### Computed change in volume per atom, density of states near the Fermi level and distance to the site's neighbours of bismuth-doped crystals that contain carbon

This table gives computed change in volume per atom, density of states near the Fermi level and distance to the site's neighbours for 14 bismuth-doped crystals that contain carbon. The calculations used PBEsol as implemented in VASP 6.6.1.

| crystal | crystal structure | defect | change in volume (%) | DOS within 0.4 eV of the Fermi level (states/eV per atom) | mean distance to neighbours (Å) |
|---|---|---|---|---|---|
| TaNbCN | Amm2 | Bi-doped, cell of 24 atoms | 4.146 | 0.348 | 2.3348 |
| TaSiC2 | P6_3mc | Bi-doped, cell of 32 atoms | 3.951 | 0.336 | 2.2995 |
| TaNb2C3 | P2/m | Bi-doped, cell of 24 atoms | 3.799 | 0.325 | 2.3489 |
| TaNb2CN2 | P3m1 | Bi-doped, cell of 24 atoms | 3.660 | 0.401 | 2.4320 |
| WSiC2 | P3m1 | Bi-doped, cell of 32 atoms | 3.529 | 0.311 | 2.1865 |
| Si3GeC2 | C222 | Bi-doped, cell of 24 atoms | 2.876 | 0.099 | 2.5000 |
| Zr4Ta3VC4N4 | P3m1 | Bi-doped, cell of 32 atoms | 2.825 | 0.534 | 2.4636 |
| HfTi3C3N | R3m | Bi-doped, cell of 32 atoms | 2.598 | 0.186 | 2.3685 |
| Zr2Hf2C3N | R-3m | Bi-doped, cell of 32 atoms | 2.398 | 0.143 | 2.4424 |
| WC | WC type | Bi-doped, cell of 36 atoms | 2.277 | 0.200 | 2.3750 |
| NbW2CN2 | P-6m2 | Bi-doped, −2.4% biaxial strain in the (0001) plane, cell of 24 atoms | 2.200 | 0.296 | 2.3494 |
| Si2GeC | P3m1 | Bi-doped, cell of 36 atoms | 1.904 | 0.286 | 2.5669 |
| SnGeSiC | P3m1 | Bi-doped, cell of 36 atoms | 1.452 | 0.129 | 2.4574 |
| In2TeC | R3m | Bi-doped, cell of 28 atoms | -0.086 | 0.133 | 2.8847 |

At 2.8847 Å, Bi-doped In2TeC shows the largest distance to the site's neighbours of the set. Bi-doped WSiC2 shows the smallest, with 2.1865 Å. Crystals with a larger change in volume per atom tend to have a smaller distance to the site's neighbours. The trend is not strict. Bi-doped Si3GeC2 and Bi-doped NbW2CN2 form an exception. Bi-doped Si3GeC2 leads in change in volume per atom, with 2.876 % against 2.200 %. Its distance to the site's neighbours is larger nonetheless, with 2.5000 Å against 2.3494 Å. The 3 crystals that contain tungsten have a mean distance to the site's neighbours of 2.3036 Å. The remaining crystals average 2.4635 Å.